Calculated work function and density of states near the Fermi level of films that contain zirconium

Calculations with LDA in CP2K gave the work function and density of states near the Fermi level listed here for 11 films that contain zirconium. Structural relaxation had been done separately, with PBEsol.

\begin{tabular}{lrrrr}
\hline
crystal & crystal structure & film & work function (eV) & DOS within 0.2 eV of the Fermi level (states/eV per atom) \\
\hline
Zr4CuAg(100) & C2/m & 11.4 Å & 4.199 & 1.4 \\
ZrNi4As2(001) & P4\_2/mnm & 5.6 Å & 4.658 & 0.9 \\
ZrTiS2(110) & P4mm & 7.4 Å & 3.543 & 0.8 \\
ZrMoN2(11-20) & P-6m2 & 7.4 Å & 4.070 & 0.7 \\
ZrTiC2(010) & Pmmn & 4.8 Å & 4.468 & 0.7 \\
ZrSi(110) & Cmcm & 14.0 Å & 3.035 & 0.6 \\
ZrTiSi2(100) & Pmn2\_1 & 5.6 Å & 4.145 & 0.6 \\
Zr2CS(11-20) & P6\_3/mmc & 6.8 Å & 3.705 & 0.5 \\
ZrTiN2(110) & P4/mmm & 4.4 Å & 2.836 & 0.5 \\
Zr2Ti2VN5(010) & Imm2 & 6.5 Å & 3.215 & 0.5 \\
Zr2CN(110) & P4/mmm & 9.2 Å & 3.526 & 0.2 \\
\hline
\end{tabular}

The work function ranged from 2.836 eV for ZrTiN2(110) to 4.658 eV for ZrNi4As2(001). Where the work function was larger, the density of states near the Fermi level was usually higher too. ZrTiSi2(100) and ZrTiS2(110) went against this. ZrTiSi2(100) had the larger work function, 4.145 eV against 3.543 eV, but its density of states near the Fermi level, 0.6 states/eV per atom, was lower than the 0.8 states/eV per atom of ZrTiS2(110). A further exception appeared when Zr2CS(11-20) was compared with ZrSi(110). Despite the larger work function of Zr2CS(11-20) (3.705 eV, against 3.035 eV for ZrSi(110)), the density of states near the Fermi level of Zr2CS(11-20) came out lower: 0.5 states/eV per atom for Zr2CS(11-20) and 0.6 states/eV per atom for ZrSi(110). The mean work function was 3.412 eV for the 4 crystals that contain nitrogen, against 3.965 eV for the rest. Zr4CuAg(100) (4.199 eV) and ZrTiSi2(100) (4.145 eV) were close in work function but far apart in density of states near the Fermi level, at 1.4 states/eV per atom and 0.6 states/eV per atom.